## Table of volume per atom and density for crystals of space group P4/mmm

The table lists volume per atom and density for 14 crystals of space group P4/mmm, calculated at the PET-OMat-S+D3(BJ) level with UPET. Values of mean atomic mass come from the chemical formula rather than from the calculations.

| crystal | mean atomic mass (u) | volume per atom (Å³) | density (g/cm³) |
|---|---|---|---|
| RbKH2 | 31.6 | 24.082 | 2.182 |
| CsKSn2Cl6 | 62.2 | 33.997 | 3.039 |
| CsRbPb2Cl6 | 84.5 | 36.137 | 3.885 |
| LiMg6GaO8 | 21.9 | 9.255 | 3.930 |
| CsNaPb2Br6 | 105.0 | 42.366 | 4.114 |
| CsNaPb2I6 | 133.2 | 50.735 | 4.359 |
| CsRbGe2I6 | 112.5 | 41.084 | 4.547 |
| KLaTi2O6 | 37.0 | 11.963 | 5.132 |
| MgZnO2 | 30.4 | 9.659 | 5.230 |
| Ba2TiSnO6 | 53.7 | 13.638 | 6.541 |
| Sr3Hf2SnO9 | 58.8 | 13.852 | 7.053 |
| Ba2HfTiO6 | 59.7 | 13.763 | 7.203 |
| HfAl2PbO6 | 53.6 | 10.172 | 8.745 |
| LaLuN2 | 85.5 | 15.831 | 8.965 |

Crystals with a larger volume per atom mostly have a higher mean atomic mass as well, though not without exception. The tendency does not hold for RbKH2 and Ba2TiSnO6. With a larger volume per atom (24.082 Å³ against 13.638 Å³), RbKH2 still has a lower mean atomic mass (31.6 u against 53.7 u).